**Shear modulus, minimum direct gap, longitudinal speed of sound and elastic constant C33 of crystals that contain niobium: calculated values**

The table below lists the shear modulus, minimum direct gap, longitudinal speed of sound and elastic constant C33 of 6 crystals that contain niobium. All values were calculated with r2SCAN in the unnamed plane-wave code.

```
crystal     structure  shear modulus (GPa)  minimum direct gap (eV)  longitudinal speed of sound (km/s)  C33 (GPa)
NaNbO3            R-3                   44                      4.6                                 5.8      102.4
LaNbSiGeO8      I-4m2                   73                      3.0                                 7.4      389.6
Li2NbBiO6         R-3                   85                      2.2                                 6.4      227.8
NbO2           I4_1/a                   91                      0.8                                 7.8      393.5
Li2TaNbO6         R-3                  107                      3.5                                 7.0      301.0
Li2NbVO6          R-3                  111                      1.7                                 8.4      308.5
```

Among the crystals in the table, NaNbO3 has the largest minimum direct gap, at 4.6 eV, and NbO2 has the smallest minimum direct gap, at 0.8 eV. A larger minimum direct gap is, for the most part, accompanied by a lower longitudinal speed of sound. A counterexample is provided by LaNbSiGeO8 and Li2NbBiO6. With a minimum direct gap of 3.0 eV, LaNbSiGeO8 exceeds the 2.2 eV of Li2NbBiO6 in this respect, yet its longitudinal speed of sound is higher: 7.4 km/s, as opposed to 6.4 km/s for Li2NbBiO6.